Calculated surface energy and mean nearest-neighbour distance of films that contain tungsten

The table below lists the surface energy and mean nearest-neighbour distance of 15 films that contain tungsten, as calculated with EAM in LAMMPS 22 Jul 2025.

| crystal | crystal structure | film | surface energy (J/m²) | mean nearest-neighbour distance (Å) |
|---|---|---|---|---|
| TiW(100) | Cmmm | 6.3 Å | 2.26 | 2.755 |
| W6Mo(11-20) | R-3 | 6.0 Å | 3.00 | 2.681 |
| AgW2(11-20) | CdI2 type | 11.6 Å | 1.72 | 2.743 |
| TiTaW2(010) | Cmm2 | 6.8 Å | 2.08 | 2.760 |
| ReW3(0001) | R-3m | 5.4 Å | 3.05 | 2.634 |
| Ta3WMo2(110) | P4/mmm | 6.8 Å | 2.17 | 2.752 |
| Ti2TaW3(11-20) | P3m1 | 4.5 Å | 1.94 | 2.752 |
| Re2W5(110) | C2/m | 8.6 Å | 2.63 | 2.645 |
| TaWMo(100) | Fmm2 | 6.4 Å | 2.62 | 2.730 |
| TaW3(110) | Fm-3m | 4.5 Å | 2.40 | 2.720 |
| W3Mo2(110) | I4/mmm | 8.9 Å | 2.41 | 2.712 |
| Ta2W2Mo(010) | Fmm2 | 9.1 Å | 2.24 | 2.745 |
| WMo(001) | Pmmm | 6.7 Å | 2.41 | 2.712 |
| W4Mo(100) | C2/m | 12.9 Å | 3.10 | 2.698 |
| ReW2(001) | Fmmm | 13.3 Å | 2.50 | 2.678 |

Across the table, crystals with a larger mean nearest-neighbour distance mostly have a lower surface energy, although the link is not strict. The comparison between TiW(100) and AgW2(11-20) departs from this pattern, since TiW(100) has the larger mean nearest-neighbour distance, 2.755 Å against 2.743 Å, while its surface energy is higher, 2.26 J/m² against 1.72 J/m². The comparison of W4Mo(100) with Re2W5(110) gives another exception. Although the mean nearest-neighbour distance of W4Mo(100) is larger at 2.698 Å, against 2.645 Å for Re2W5(110), its surface energy of 3.10 J/m² is higher than the 2.63 J/m² found for Re2W5(110). A mean surface energy of 2.09 J/m² is found for the 3 crystals that contain titanium, and one of 2.52 J/m² for the remaining crystals. The highest surface energy in this set belongs to W4Mo(100) (3.10 J/m²), and the lowest surface energy belongs to AgW2(11-20) (1.72 J/m²).